# Mean nearest-neighbour distance, formation energy and density of states at the Fermi level for a set of crystals that contain hafnium

I ran PBEsol calculations in VASP for 6 crystals that contain hafnium, and the table below gives the mean nearest-neighbour distance, formation energy and density of states at the Fermi level that came out of them.

```
crystal,mean nearest-neighbour distance (Å),formation energy (eV/atom),DOS at the Fermi level (states/eV per atom)
HfTiSi2 (P2_1/m),2.5162,-0.86,0.238
HfN (zinc blende),2.1046,-1.62,0.318
HfNbPb2O6 (P4/mmm),2.1936,-2.35,0.411
HfCoPtSi2 (I-4m2),2.4162,-0.82,0.536
HfCoPdSi2 (I-4m2),2.4154,-0.75,0.580
HfCoNiSi2 (I-4m2),2.3565,-0.81,0.716
```

Of all the crystals in the table, HfCoNiSi2 has the highest density of states at the Fermi level, at 0.716 states/eV per atom, while HfTiSi2 has the lowest, at 0.238 states/eV per atom. The density of states at the Fermi level and the formation energy broadly go together here, so that a higher density of states at the Fermi level usually comes with a higher formation energy.

HfNbPb2O6 and HfTiSi2 go against the trend. With a density of states at the Fermi level of 0.411 states/eV per atom, HfNbPb2O6 lies above HfTiSi2 at 0.238 states/eV per atom, while its formation energy is lower, at -2.35 eV/atom against -0.86 eV/atom. With each step down the group for the one element that changes, the density of states at the Fermi level decreases, as the series HfCoNiSi2 0.716 states/eV per atom, HfCoPdSi2 0.580 states/eV per atom, HfCoPtSi2 0.536 states/eV per atom shows. Keep in mind that these calculations say nothing about whether every one of these crystals can be made, and some are known only on paper.